The table below lists the electron affinity, mean nearest-neighbour distance, minimum direct gap and ionisation energy of 9 films that contain oxygen, all calculated with PBE+D3(BJ) in CP2K.

```
crystal	crystal structure	film	electron affinity (eV)	mean nearest-neighbour distance (Å)	minimum direct gap (eV)	ionisation energy (eV)
SiO2(110)	rutile	8.9 Å	4.43	1.739	3.43	7.861
GeO2(0001)	P3_121	9.6 Å	4.67	1.751	3.60	8.158
ZnO(10-10)	wurtzite	5.6 Å	4.55	1.899	1.35	5.900
TeO2(001)	P4_32_12	7.4 Å	3.59	1.964	2.81	6.366
SrCuO2(001)	Cmcm	3.9 Å	3.77	2.002	0.55	4.175
SnO2(100)	rutile	9.7 Å	6.87	2.065	1.24	8.079
MgO(001)	rock salt	8.5 Å	1.61	2.125	3.61	5.226
CeO2(111)	fluorite	6.3 Å	4.49	2.342	1.84	6.251
Bi2TeO2(101)	I4/mmm	7.6 Å	3.32	2.402	1.09	4.256
```

Sorting the table by ionisation energy reveals a broad trend: crystals with a higher ionisation energy mostly have a larger electron affinity too. One pair that goes against it is SiO2(110) and ZnO(10-10). Although SiO2(110) has the higher ionisation energy, 7.861 eV compared with 5.900 eV, its electron affinity of 4.43 eV is smaller than the 4.55 eV of ZnO(10-10).

MgO(001) has the smallest electron affinity in the set, 1.61 eV, while that of SnO2(100) is the largest, at 6.87 eV. With ionisation energies of 8.158 eV and 8.079 eV, GeO2(0001) and SnO2(100) are almost level in ionisation energy, but not in electron affinity, where they reach 4.67 eV and 6.87 eV.